I used VASP 6.6.1 with rev-vdW-DF2 to calculate the density of states near the Fermi level, mean nearest-neighbour distance and density of 13 crystals of space group R-3m. The table collects the results. The mean atomic mass is listed for reference and follows from the formula alone.

```
crystal   DOS within 0.2 eV of the Fermi level (states/eV per atom)  mean nearest-neighbour distance (Å)  mean atomic mass (u)  density (g/cm³)
N2ClO                                                           0.6                               1.9476                 19.87              2.5
BrN2O                                                           0.5                               1.9695                 30.98              3.6
TiS2                                                            0.2                               2.4187                 37.33              3.0
NaMg2As2                                                        0.3                               2.7032                 44.29              3.1
NaAl2As2                                                        0.2                               2.5834                 45.36              3.4
YCl                                                             1.7                               2.7625                 62.18              3.8
Sc2GeTe                                                         0.2                               2.7905                 72.54              5.2
AuO2                                                            0.8                               2.1155                 76.32             10.0
NaSn2As2                                                        0.3                               2.7876                 82.05              5.2
GeBi2S4                                                         0.5                               2.6110                 88.40              6.3
GaTe                                                            0.0                               2.5686                 98.66              5.3
ZrTe2                                                           0.3                               2.9043                115.47              6.3
SnTe2                                                           0.8                               3.0286                124.64              6.6
```

The mean atomic mass tends to grow with the density, with some exceptions. One deviation concerns AuO2 and GaTe: with 10.0 g/cm³ against 5.3 g/cm³, AuO2 has the higher density, yet its mean atomic mass, 76.32 u, is lower than the 98.66 u of GaTe. The lower density of GaTe comes from the larger volume per atom: 30.747 Å³ for GaTe against 12.661 Å³ for AuO2. This more than makes up for the heavier atoms of GaTe. The density ranges from 2.5 g/cm³ for N2ClO to 10.0 g/cm³ for AuO2.